## Table of mean nearest-neighbour distance and maximum atomic spin moment for films that contain iron

This entry collects 8 films that contain iron. For each one I list the mean nearest-neighbour distance and maximum atomic spin moment, calculated in the unnamed plane-wave code at the PBEsol level.

```
crystal            crystal structure                     film  mean nearest-neighbour distance (Å)  max. spin moment of an atom (μB)
V4Al2Fe5Co(101)                    –  11 Å, Co at the surface                               2.3415                               0.7
Fe3NiSi2(010)                   Amm2                    7.8 Å                               2.3311                               2.1
FeCo4Ru(001)                       –   8 Å, Ru at the surface                               2.3970                               2.2
Fe3Sn(110)                     Fm-3m                    8.4 Å                               2.4797                               2.6
FeNi(100)                       C2/m                    4.1 Å                               2.3878                               2.8
FePd(10-10)                     R-3m                    4.6 Å                               2.4580                               2.9
Fe3CoNiPd(010)                    Cm                    5.4 Å                               2.4056                               3.0
Mg3Fe3Cl2F10(100)                  –  10 Å, Cl at the surface                               2.0512                               3.5
```

In these crystals the mean nearest-neighbour distance and the maximum atomic spin moment look unrelated. For V4Al2Fe5Co(101) and Fe3NiSi2(010) the mean nearest-neighbour distance is almost the same (2.3415 Å, 2.3311 Å). The maximum atomic spin moment is not: 0.7 μB for V4Al2Fe5Co(101), 2.1 μB for Fe3NiSi2(010). The mean nearest-neighbour distance runs from 2.0512 Å for Mg3Fe3Cl2F10(100) up to 2.4797 Å for Fe3Sn(110).